**Calculated density and mean nearest-neighbour distance of crystals that contain lead**

UPET calculations with PET-OMat-S gave the density and mean nearest-neighbour distance of the 17 crystals that contain lead tabulated below. The formula, not the calculation, gives the mean atomic mass.

```
crystal	density (g/cm³)	mean nearest-neighbour distance (Å)	mean atomic mass (u)
MgPbP2 (I-42d)	4.485	2.5845	73
Si3Ge5SnPb (P1)	5.096	2.4860	77
PbSnS3 (R3m)	5.098	2.6439	84
Si7Pb3 (I-4m2)	5.260	2.5284	82
ZnHgPbTe3 (Imm2)	6.265	2.8454	143
ZnHgPbSe3 (P3m1)	6.318	2.6602	118
SiGePb2 (R3m)	6.623	2.7412	129
TaSiGe4Pb2 (P-42m)	6.726	2.5431	114
BaZr2PbO6 (Pmm2)	6.861	2.1880	62
Si3Sn2Pb2C3 (R3m)	6.881	2.2973	77
GePb2 (I-4m2)	7.356	2.8376	162
Ba3Pb2O7 (I4/mmm)	7.376	2.3247	78
Pb5SeS4 (P-1)	7.467	3.0039	124
Pb6Te2SeS3 (P2/m)	7.633	3.0759	139
Pb2TeSe (P4/mmm)	7.843	3.2013	155
FePb2BiO6 (P4/mmm)	9.017	2.1829	78
FePb (P6/mmm)	10.813	2.7629	132
```

The mean nearest-neighbour distance is largest for Pb2TeSe and smallest for FePb2BiO6, at 3.2013 Å and 2.1829 Å. Where the mean atomic mass is higher, the mean nearest-neighbour distance is mostly larger as well. The tendency fails for Ba3Pb2O7 compared with MgPbP2: mean atomic mass 78 u against 73 u, yet mean nearest-neighbour distance 2.3247 Å against 2.5845 Å, so its mean nearest-neighbour distance is smaller despite its higher mean atomic mass.